Unnamed-code calculations with rVV10 give the mean nearest-neighbour distance and formation energy listed here for 12 crystals that contain tungsten.

```
crystal        structure  mean nearest-neighbour distance (Å)  formation energy (eV/atom)
W2Te3Se             P3m1                                2.708                      -0.073
ZrW3Te8               Pm                                2.809                      -0.130
NbWTe4             P-6m2                                2.804                      -0.163
NbWMo2Te8          P-6m2                                2.785                      -0.170
HfWTe2Se2           P3m1                                2.710                      -0.448
Ta2W2Te3Se2S3       P3m1                                2.602                      -0.500
Zr2TiWTe8           C2/m                                2.832                      -0.502
Ti3WTe3Se5          P3m1                                2.667                      -0.640
WMo3Se6S2           P3m1                                2.527                      -0.654
Ti2WSe6             C2/m                                2.570                      -0.784
Nb2W2MoS10            Cm                                2.445                      -1.021
TiW3O8              P2/m                                1.988                      -2.315
```

The mean nearest-neighbour distance is largest for Zr2TiWTe8, at 2.832 Å, and smallest for TiW3O8, at 1.988 Å. Where the mean nearest-neighbour distance is larger, the formation energy is usually higher too. Zr2TiWTe8 does not fit this trend. Its mean nearest-neighbour distance is larger than that of W2Te3Se (2.832 Å against 2.708 Å), yet its formation energy is lower (-0.502 eV/atom against -0.073 eV/atom).